Crystals of two elements: band gaps

This table records the band gaps calculated for 15 crystals of two elements. VASP was used with HSE06 throughout. Structural relaxation had been done beforehand with PBE. The column of mean atomic mass was derived from the formulas alone.

| crystal | structure | band gap (eV) | mean atomic mass (u) |
|---|---|---|---|
| Bi3Sb5 | R3m | 0.0 | 154.47 |
| HgSe | zinc blende | 0.0 | 139.78 |
| Sr4Bi3 | I-43d | 0.0 | 139.63 |
| BaSe2 | C2/c | 1.5 | 98.42 |
| CdSe | wurtzite | 1.5 | 95.69 |
| NdO | rock salt | 0.0 | 80.12 |
| MgTe | wurtzite | 3.1 | 75.95 |
| Ta2O5 | I4/mmm | 3.0 | 63.13 |
| SiGe3 | P-3m1 | 0.8 | 61.49 |
| MoSi2 | P6_422 | 0.6 | 50.71 |
| SnO2 | P6_3/mmc | 3.2 | 50.24 |
| SnO2 | C2/c | 2.6 | 50.24 |
| LiCl | rock salt | 7.7 | 21.20 |
| SiC | zinc blende | 2.3 | 20.05 |
| SiO2 | P3_221 | 7.5 | 20.03 |

In most cases, a higher mean atomic mass went with a smaller band gap. MgTe and MoSi2 went against this. With a mean atomic mass of 75.95 u, MgTe exceeded MoSi2, at 50.71 u, yet the band gap of MgTe was 3.1 eV and thus larger than the 0.6 eV of MoSi2. Although SiC and SiO2 were almost equal in mean atomic mass (20.05 u and 20.03 u), their band gap was not: 2.3 eV for SiC and 7.5 eV for SiO2.